### Computed mean nearest-neighbour distance, density of states near the Fermi level and density in crystals of three elements

For this exercise I calculated the mean nearest-neighbour distance, density of states near the Fermi level and density of 10 crystals of three elements with PBE+D3, running CP2K 2026.2, and collected the results in the table below. The mean atomic mass in the table is not a result of the calculations. It follows from the formula alone.

```
crystal   structure  mean nearest-neighbour distance (Å)  DOS within 0.2 eV of the Fermi level (states/eV per atom)  mean atomic mass (u)  density (g/cm³)
Sr2ZnBi2       Ibam                                 3.03                                                      0.100                 131.7              6.4
GaAlSb2      P4/mmm                                 2.87                                                      0.557                  85.1              5.9
AlAuBr4        R-3m                                 2.73                                                      1.004                  90.6              5.8
GaAlAs2      P4/mmm                                 2.65                                                      0.505                  61.6              5.4
CaCd2S3        Cmmm                                 2.61                                                      0.159                  60.2              4.1
GaAlP2       P4/mmm                                 2.54                                                      0.491                  39.7              4.0
MgAl2Cu        Cmcm                                 2.52                                                      0.269                  35.5              3.6
RbCu4S3      P4/mmm                                 2.47                                                      0.471                  54.5              5.0
In2SbN          R3m                                 2.37                                                      0.358                  91.4              6.2
Cu2IN            C2                                 2.05                                                      0.725                  67.0              5.5
```

The highest density of states near the Fermi level in the table belongs to AlAuBr4 (1.004 states/eV per atom), the lowest to Sr2ZnBi2 (0.100 states/eV per atom). Among these crystals, knowing the density tells me little about the density of states near the Fermi level. Compare GaAlSb2 and AlAuBr4: almost equal in density, at 5.9 g/cm³ and 5.8 g/cm³, yet far apart in density of states near the Fermi level, at 0.557 states/eV per atom and 1.004 states/eV per atom. Moving one element down its group gives GaAlP2 0.491 states/eV per atom, GaAlAs2 0.505 states/eV per atom, GaAlSb2 0.557 states/eV per atom. The density of states near the Fermi level increases throughout.